# The net spin moment per atom and density of states near the Fermi level of crystals with the cubic Laves structure as calculated

The table below lists 7 crystals with the cubic Laves structure together with their net spin moment per atom and density of states near the Fermi level, all of which were calculated with r2SCAN in the unnamed plane-wave code.

| crystal | net moment per atom (μB) | DOS within 0.2 eV of the Fermi level (states/eV per atom) |
|---|---|---|
| DyAl2 | 1.6 | 2.01 |
| ThFe2 | 1.3 | 1.17 |
| LuCo2 | 0.7 | 1.04 |
| ScCo2 | 0.7 | 0.97 |
| ErAl2 | 1.0 | 0.95 |
| TaCo2 | 1.0 | 0.78 |
| TiZn2 | 0.4 | 0.42 |

The two ends of the table in net spin moment per atom are DyAl2, with 1.6 μB, and TiZn2, with 0.4 μB, the former having the largest net spin moment per atom and the latter the smallest net spin moment per atom. On the whole, the density of states near the Fermi level and the net spin moment per atom rise together: where the density of states near the Fermi level is higher, the net spin moment per atom is mostly larger too, with some exceptions. LuCo2 and ErAl2 run against this tendency. LuCo2 has the higher density of states near the Fermi level (1.04 states/eV per atom against 0.95 states/eV per atom), while its net spin moment per atom of 0.7 μB is smaller than the 1.0 μB of ErAl2.